11 films with (11-20) faces, each with its electron affinity, band gap and ionisation energy. The numbers come from my PBEsol calculations in PySCF 2.15.1. I relaxed all crystal structures with PBE before these calculations.

```
crystal             crystal structure    film  electron affinity (eV)  band gap (eV)  ionisation energy (eV)
K5BrCl4(11-20)                   R-3m   9.1 Å                   1.636          3.998                    5.63
Cd2SeS(11-20)                    P3m1   4.3 Å                   3.692          2.336                    6.03
ZnTe(11-20)                  wurtzite   6.5 Å                   3.428          2.010                    5.44
Pb3SeS2(11-20)                  P-3m1   4.3 Å                   3.191          1.634                    4.83
CdTe(11-20)                  wurtzite  11.7 Å                   3.914          1.423                    5.34
SnPb2TeS2(11-20)                 P3m1   4.3 Å                   3.247          1.286                    4.53
AlBSbAs(11-20)                    R3m   3.9 Å                   4.092          1.264                    5.36
InAlSb2(11-20)                    R3m   4.5 Å                   3.841          1.185                    5.03
La2Se2S(11-20)                  P-6m2   9.3 Å                   2.737          1.020                    3.76
AlIn4Sb3As2(11-20)                R3m   9.0 Å                   4.010          0.753                    4.76
GeTe(11-20)                       R3m  16.9 Å                   4.133          0.668                    4.80
```

The band gap ranges from 0.668 eV for GeTe(11-20) to 3.998 eV for K5BrCl4(11-20). A higher ionisation energy tends to go with a larger band gap, though not in every case. AlBSbAs(11-20) and Pb3SeS2(11-20) go against this. AlBSbAs(11-20) has the higher ionisation energy (5.36 eV against 4.83 eV), yet its band gap is smaller: 1.264 eV against 1.634 eV. InAlSb2(11-20) and SnPb2TeS2(11-20) break the tendency too. InAlSb2(11-20) has the higher ionisation energy (5.03 eV against 4.53 eV), yet its band gap is smaller (1.185 eV against 1.286 eV).